The table lists the heat capacity at 300 K, Poisson's ratio, Debye temperature and formation energy of 18 crystals of two elements, calculated with PET-OMAD-S in UPET 0.3.1.

```
crystal   structure  isobaric heat capacity at 300 K (J/(K·mol of atoms))  Poisson's ratio  elastic Debye temperature (K)  formation energy (eV/atom)
AlN             R3m                                                  15.4             0.25                          901.5                       −1.48
SrB6          Pm-3m                                                  13.9             0.16                          866.6                       −0.45
MgH2         rutile                                                  12.0             0.26                          701.6                       −0.21
ScAl3    Cu3Au type                                                  22.8             0.20                          573.7                       −0.47
WSi2         P6_222                                                  21.8             0.24                          514.2                       −0.39
Rh3Ir    Cu3Au type                                                  23.9             0.23                          494.9                       −0.01
TaC       rock salt                                                  18.5             0.28                          488.4                       −0.69
Al3Cu        P4/mmm                                                  23.6             0.31                          418.4                       −0.09
TaP         WC type                                                  21.9             0.26                          418.0                       −1.01
Si5Sn         I-4m2                                                  21.0             0.29                          403.9                        0.08
PtMo           Pmma                                                  23.9             0.29                          398.7                       −0.36
NbMo2        I4/mmm                                                  23.4             0.34                          376.2                       −0.10
Ta2C      CdI2 type                                                  19.9             0.30                          374.2                       −0.65
ZrPt3    Cu3Au type                                                  24.5             0.29                          323.7                       −1.05
VW        CsCl type                                                  23.2             0.38                          293.3                       −0.09
ZnPt3    Cu3Au type                                                  24.6             0.35                          266.0                       −0.32
Sr2Si          Pnma                                                  24.4             0.20                          255.4                       −0.40
SnSe      rock salt                                                  25.7             0.32                          213.2                       −0.45
```

As a rule, the heat capacity at 300 K is lower for the crystals whose Debye temperature is higher. Rh3Ir departs from the tendency relative to Ta2C: a higher Debye temperature (494.9 K against 374.2 K) with a higher heat capacity at 300 K (23.9 J/(K·mol of atoms) against 19.9 J/(K·mol of atoms)).